## Table of band gap, density and mean nearest-neighbour distance: crystals that contain scandium

Listed here are the band gap, density and mean nearest-neighbour distance of 8 crystals that contain scandium, as obtained from AM05 calculations run in VASP 6.6.1. The mean atomic mass in the table is not a result of the calculations. It follows directly from the formula.

| crystal | structure | band gap (eV) | density (g/cm³) | mean atomic mass (u) | mean nearest-neighbour distance (Å) |
|---|---|---|---|---|---|
| ScPb2SbO6 | Fm-3m | 2.728 | 8.512 | 68 | 2.162 |
| ScIrSi3 | I4mm | 0.000 | 6.683 | 64 | 2.433 |
| ScGaN2 | P4/mmm | 0.000 | 5.670 | 36 | 2.181 |
| ScAl2InN4 | P2/m | 1.798 | 5.563 | 34 | 2.107 |
| Y2Sc3N5 | R-3m | 0.000 | 5.119 | 38 | 2.298 |
| ScNbO4 | Cmmm | 1.959 | 4.659 | 34 | 2.009 |
| ScNbSi4 | I4/mmm | 0.000 | 4.073 | 42 | 2.581 |
| ScAlBN3 | P3m1 | 2.654 | 3.410 | 21 | 1.763 |

Crystals with a larger band gap mostly have a smaller mean nearest-neighbour distance. One exception is ScPb2SbO6. Its band gap is larger than that of ScNbO4 (2.728 eV against 1.959 eV), and still its mean nearest-neighbour distance, at 2.162 Å, is larger than that of ScNbO4, at 2.009 Å.